The values of band gap, surface energy and mean nearest-neighbour distance below were calculated, not measured. They cover 14 films that contain tellurium and were obtained with r2SCAN in VASP 6.6.1.

| crystal | crystal structure | film | band gap (eV) | surface energy (J/m²) | mean nearest-neighbour distance (Å) |
|---|---|---|---|---|---|
| SnPb4Te5(11-20) | R-3m | 6.8 Å | 0.000 | 0.473 | 3.08 |
| SnTe(110) | rock salt | 6.8 Å | 0.000 | 0.452 | 3.10 |
| Bi2TeO2(101) | I4/mmm | 7.6 Å | 1.156 | 0.426 | 2.34 |
| GaInTeS2(010) | Imm2 | 7.5 Å | 2.274 | 0.405 | 2.43 |
| PtTe(10-10) | NiAs type | 7.3 Å | 0.000 | 0.343 | 2.76 |
| GeSn2Te2Se(11-20) | P3m1 | 6.4 Å | 0.699 | 0.333 | 2.71 |
| Zn5HgTe6(010) | Cm | 19.5 Å | 1.545 | 0.310 | 2.64 |
| ZnTe(110) | zinc blende | 4.4 Å | 2.719 | 0.263 | 2.57 |
| Zn5Te4Se(11-20) | R3m | 4.2 Å | 2.879 | 0.255 | 2.51 |
| Cd4Te2SeS(11-20) | R3m | 4.4 Å | 2.367 | 0.240 | 2.61 |
| ZnCdTe2(11-20) | P3m1 | 4.4 Å | 2.874 | 0.209 | 2.62 |
| Ge2TeSe(11-20) | R3m | 4.1 Å | 1.028 | 0.209 | 2.61 |
| Cd2HgTe2Se(11-20) | P3m1 | 9.0 Å | 1.334 | 0.207 | 2.70 |
| Pb2TeSe(110) | P4mm | 12.7 Å | 1.103 | 0.167 | 2.92 |

Where the band gap is larger, the mean nearest-neighbour distance is usually smaller. ZnCdTe2(11-20) and Bi2TeO2(101) go against the tendency. The band gap is larger for ZnCdTe2(11-20), at 2.874 eV against 1.156 eV. Its mean nearest-neighbour distance is still larger, at 2.62 Å against 2.34 Å. The mean nearest-neighbour distance ranges from 2.34 Å for Bi2TeO2(101) to 3.10 Å for SnTe(110).